Defect formation energy and maximum shift of a host atom of point defects in crystals that contain tellurium: calculated values

Calculations with PBEsol in the unnamed code were made for 8 point defects in crystals that contain tellurium, and the defect formation energy and maximum shift of a host atom obtained from them are listed below.

```
crystal   crystal structure                                                defect  defect formation energy (eV)  max. shift of a host atom (Å)
In2SnTe               I-42d                   In-on-Sn antisite, cell of 32 atoms                         0.654                            0.0
HfTeSe                    –            Te-on-Se antisite, sheet, cell of 48 atoms                         0.818                            0.0
LuTe2                P4/nmm                          Lu vacancy, cell of 23 atoms                         0.345                            0.1
LiInTe2              P4/mmm  Te vacancy (next to 2 In and 4 Li), cell of 31 atoms                        −0.006                            0.2
In2HgTe4                I-4                     Ne interstitial, cell of 36 atoms                         0.967                            0.3
TiTeS                     –            Te-on-Ti antisite, sheet, cell of 36 atoms                         3.644                            0.3
CdTe               wurtzite                     Te interstitial, cell of 37 atoms                         2.360                            1.6
Bi3SbTe6                  –     Bi vacancy (site 3 of 3), sheet, cell of 19 atoms                         2.025                            2.6
```

The values of the defect formation energy spanned the range between the Te vacancy in LiInTe2, with −0.006 eV, and the Te-on-Ti antisite in TiTeS, with 3.644 eV. In most cases, a crystal with a larger maximum shift of a host atom than another also had a higher defect formation energy.

An exception was found in the Te vacancy in LiInTe2 and the Te-on-Se antisite in HfTeSe. Although the maximum shift of a host atom was larger for the Te vacancy in LiInTe2 (0.2 Å) than for the Te-on-Se antisite in HfTeSe (0.0 Å), the defect formation energy of the Te vacancy in LiInTe2 was lower: −0.006 eV against 0.818 eV. The Bi vacancy in Bi3SbTe6 and the Te-on-Ti antisite in TiTeS also ran against the tendency. The Bi vacancy in Bi3SbTe6 had the larger maximum shift of a host atom, 2.6 Å against 0.3 Å, but its defect formation energy was lower, 2.025 eV compared with 3.644 eV. The 3 crystals that contain indium had a mean defect formation energy of 0.538 eV, the others one of 1.838 eV.